Calculated densities of states near the Fermi level of crystals of space group R-3m

The following table contains calculated values of the densities of states near the Fermi level for 6 crystals of space group R-3m. The calculations were carried out in CP2K 2026.2 with optB88-vdW. The geometries were taken from an earlier relaxation with PBEsol. The mean atomic mass is determined by the formula alone and does not come from the calculations.

\begin{tabular}{lrr}
\hline
crystal & DOS within 0.2 eV of the Fermi level (states/eV per atom) & mean atomic mass (u) \\
\hline
YSc3As4 & 0.13 & 65.4 \\
Hf5Al2C3 & 0.26 & 98.2 \\
Zr5Al2C3 & 0.31 & 54.6 \\
ZrNb3C4 & 0.32 & 52.2 \\
Ti5Al2C3 & 0.34 & 32.9 \\
AlRe3 & 0.72 & 146.4 \\
\hline
\end{tabular}

The values of the mean atomic mass and of the density of states near the Fermi level show no evident relation to each other in this table. Along Ti5Al2C3 0.34 states/eV per atom, Zr5Al2C3 0.31 states/eV per atom, Hf5Al2C3 0.26 states/eV per atom, where only one element moves down its group, each step is accompanied by a fall in the density of states near the Fermi level. Of the crystals listed, AlRe3 has the highest density of states near the Fermi level, at 0.72 states/eV per atom, and YSc3As4 the lowest, at 0.13 states/eV per atom.